## Results for phosphorus-doped crystals that contain selenium: change in volume per atom and distance to the site's neighbours

The table below gives the change in volume per atom and distance to the site's neighbours of 9 phosphorus-doped crystals that contain selenium. All values were calculated with r2SCAN+D3(BJ) in the unnamed code.

```
crystal	crystal structure	defect	change in volume (%)	mean distance to neighbours (Å)
Mo4TeSe4S3	Pm	P-doped, cell of 24 atoms	-1.407	2.4075
Zr2Hf3Se10	P-3m1	P-doped, cell of 45 atoms	-1.226	2.5401
MoSeS	P-6m2	P-doped, cell of 24 atoms	-1.257	2.3775
ZrSn2SeS5	P3m1	P-doped, cell of 36 atoms	-0.430	2.6196
Hf2SeS3	P3m1	P-doped, cell of 24 atoms	-1.050	2.5344
Sb2Te2Se	R-3m	P-doped, cell of 35 atoms	-1.841	2.6135
Ga8Se5S3	P3m1	P-doped, cell of 48 atoms	-0.472	2.3197
NbWSeS3	Cm	P-doped, cell of 24 atoms	-0.554	2.4341
Zr2TeSe2S	P3m1	P-doped, cell of 36 atoms	0.288	2.5046
```

In this table, the change in volume per atom and the distance to the site's neighbours show no clear relation. The mean change in volume per atom is −0.456 % for the 3 crystals that contain zirconium and −1.097 % for all others. Of the crystals in the table, P-doped Zr2TeSe2S has the largest change in volume per atom (0.288 %) and P-doped Sb2Te2Se the smallest (−1.841 %).